### Maximum shift of a host atom and defect formation energy for a set of tin interstitials

The table below lists the maximum shift of a host atom and defect formation energy of 12 tin interstitials, as calculated with PBE+D3(BJ) in VASP 6.6.1.

```
crystal	crystal structure	defect	max. shift of a host atom (Å)	defect formation energy (eV)
TiSnSe4	P3m1	Sn interstitial, cell of 25 atoms	0.270	0.32
ZrSnTe4	P2/m	Sn interstitial, cell of 25 atoms	0.295	-0.24
TaSn3Se8	P2/m	Sn interstitial, cell of 25 atoms	0.337	0.41
Sn2SeS3	P3m1	Sn interstitial, cell of 25 atoms	0.337	0.36
HfSnSeS3	P3m1	Sn interstitial, cell of 25 atoms	0.396	1.27
TiSnSeS3	P3m1	Sn interstitial, cell of 25 atoms	0.416	0.43
SnSeS	P3m1	Sn interstitial, +0.8% biaxial strain in the (0001) plane, cell of 28 atoms	0.457	0.67
NbSnS4	P3m1	Sn interstitial, cell of 25 atoms	0.463	0.40
Pt2Sn2SeS7	P3m1	Sn interstitial, cell of 37 atoms	0.521	0.97
TaSnSe4	P-3m1	Sn interstitial, cell of 25 atoms	0.563	0.72
PtSnSe4	P-3m1	Sn interstitial, cell of 25 atoms	2.047	1.13
ZrHfSnS6	P3m1	Sn interstitial, cell of 37 atoms	2.807	0.86
```

The highest defect formation energy in the table is found for the Sn interstitial in HfSnSeS3 (1.27 eV), the lowest for the Sn interstitial in ZrSnTe4 (-0.24 eV). For most entries, a larger maximum shift of a host atom is accompanied by a higher defect formation energy. An exception is found in the Sn interstitial in TaSnSe4 and the Sn interstitial in HfSnSeS3: the Sn interstitial in TaSnSe4 has the larger maximum shift of a host atom of the two (0.563 Å against 0.396 Å), yet its defect formation energy is lower than that of the Sn interstitial in HfSnSeS3 (0.72 eV against 1.27 eV).

Defect energies are for neutral defects, with atoms exchanged with the pure elements.